21 crystals of space group Cm were calculated with MACE-MPA-0 in MACE. The table gives their maximum zone-centre phonon frequency without LO shift, bulk modulus and Young's modulus.

```
crystal	max. phonon at Γ, no LO shift (cm⁻¹)	bulk modulus (GPa)	Young's modulus (GPa)
B6PN5	956.39	296.69	460.02
ScAl4Ga3N8	760.89	166.26	235.53
B5AsP2N2	710.12	186.89	270.12
YAlGaN3	675.37	149.13	169.83
Ti3NbCN3	636.54	264.66	406.97
HfTaNbN3	636.46	320.74	423.44
Al5AsP2N2	609.49	106.20	119.90
Y3TiO6	549.40	126.78	145.69
Zr2HfTi3N6	542.82	254.09	339.56
CaZn5O6	520.16	112.01	79.66
Si5Ge7	415.61	81.21	122.33
Co5Pd3Si8	388.78	170.88	184.68
PtIr7SiGe7	383.90	171.97	185.28
Al4Ni3	346.99	110.19	132.85
Al2GaSb2As	308.76	54.45	69.88
Mg2ZnCdSe4	273.33	45.70	46.43
Co2NiCu	263.37	187.56	232.05
AlGa2InSe6	260.94	45.45	47.82
Hf5Se3S	248.07	83.23	107.03
Sn4Pb2Se5S	183.69	44.15	50.90
In3AuSn	113.85	38.08	21.40
```

Of all entries, B6PN5 reaches the highest maximum zone-centre phonon frequency without LO shift (956.39 cm⁻¹), while In3AuSn has the lowest (113.85 cm⁻¹). As a rule, the entries with higher maximum zone-centre phonon frequencies without LO shift also show higher Young's moduli. Compare Al5AsP2N2 with Co2NiCu: maximum zone-centre phonon frequency without LO shift 609.49 cm⁻¹ and 263.37 cm⁻¹, Young's modulus 119.90 GPa and 232.05 GPa. Here the higher maximum zone-centre phonon frequency without LO shift comes with the lower Young's modulus.